## Films that contain oxygen: mean nearest-neighbour distance and surface energy

The table lists mean nearest-neighbour distance and surface energy for 9 films that contain oxygen. All values were calculated at the MACE-MPA-0 level with MACE.

\begin{tabular}{lrrrr}
\hline
crystal & crystal structure & film & mean nearest-neighbour distance (Å) & surface energy (J/m²) \\
\hline
Na2SO4(010) & Fddd & 7.3 Å & 1.734 & 0.5 \\
SiO2(110) & rutile & 12.0 Å & 1.748 & 1.0 \\
TiGeO4(100) & I-4m2 & 5.6 Å & 1.846 & 0.7 \\
HfVO4(100) & P-42\_1m & 7.0 Å & 1.888 & 0.8 \\
TiO2(100) & rutile & 7.0 Å & 1.889 & 0.7 \\
SrCuO2(001) & Cmcm & 4.0 Å & 2.015 & 0.8 \\
SnO2(100) & Pbcn & 7.1 Å & 2.027 & 1.6 \\
La2O3(11-20) & P-3m1 & 3.9 Å & 2.279 & 0.9 \\
Bi2SeO2(101) & I4/mmm & 11.2 Å & 2.378 & 0.4 \\
\hline
\end{tabular}

In this table, mean nearest-neighbour distance does not follow surface energy in any clear way. The highest surface energy in the table is that of SnO2(100) (1.6 J/m²), the lowest that of Bi2SeO2(101) (0.4 J/m²).